Calculated values of net spin moments per atom are given for 8 crystals that contain iron. The calculations used MS2 in VASP. Structures come from an earlier relaxation with PBEsol. Mean atomic masses are taken from the formulae, not from the calculations.

| crystal | net moment per atom (μB) | mean atomic mass (u) |
|---|---|---|
| GaFe2 (P6/mmm) | 0.000 | 60.5 |
| LiFeS2 (P-3m1) | 0.000 | 31.7 |
| FeCoB2 (Pmn2_1) | 0.259 | 34.1 |
| LuFe2B2C (I4/mmm) | 0.519 | 53.4 |
| Fe2Mo (P6_3/mmc) | 0.666 | 69.2 |
| FeRu (R-3m) | 1.027 | 78.5 |
| ZnFe2Ni3 (P4/mmm) | 1.165 | 58.9 |
| Fe7Pd6Pt (P4/mmm) | 1.681 | 87.5 |

The net spin moment per atom and the mean atomic mass broadly move together: crystals with a larger net spin moment per atom generally have a higher mean atomic mass. For LuFe2B2C and GaFe2 the order is different: LuFe2B2C has the larger net spin moment per atom (0.519 μB versus 0.000 μB), while its mean atomic mass (53.4 u) is lower than that of GaFe2 (60.5 u). Similarly, ZnFe2Ni3 has a larger net spin moment per atom than Fe2Mo, at 1.165 μB compared with 0.666 μB, while its mean atomic mass is lower, at 58.9 u compared with 69.2 u.